## Crystals that contain indium: computed longitudinal speed of sound and maximum zone-centre phonon frequency without LO shift

We calculated longitudinal speed of sound and maximum zone-centre phonon frequency without LO shift for 9 crystals that contain indium with PET-OMAD-S in UPET, and the results are collected in the table below.

| crystal | structure | longitudinal speed of sound (km/s) | max. phonon at Γ, no LO shift (cm⁻¹) |
|---|---|---|---|
| YAlInN3 | C2/m | 6.97 | 709.69 |
| NbInC2 | P6_3mc | 5.57 | 804.74 |
| In4As2PN | Pm | 4.27 | 475.83 |
| GaIn2As3 | I-4m2 | 4.11 | 235.37 |
| In6SbAs3P2 | Cm | 4.02 | 307.13 |
| ZnIn2S4 | I-4 | 3.74 | 322.09 |
| Ga3InSb4 | R3m | 3.71 | 209.94 |
| Zn3In2 | R-3m | 3.12 | 202.51 |
| BaIn2 | P4/nmm | 2.68 | 124.98 |

YAlInN3 comes out on top for longitudinal speed of sound with 6.97 km/s, while BaIn2 sits at the bottom with 2.68 km/s. In most cases a higher maximum zone-centre phonon frequency without LO shift goes along with a higher longitudinal speed of sound. ZnIn2S4 goes against this: its maximum zone-centre phonon frequency without LO shift is higher than that of GaIn2As3 (322.09 cm⁻¹ against 235.37 cm⁻¹), yet its longitudinal speed of sound is lower (3.74 km/s against 4.11 km/s).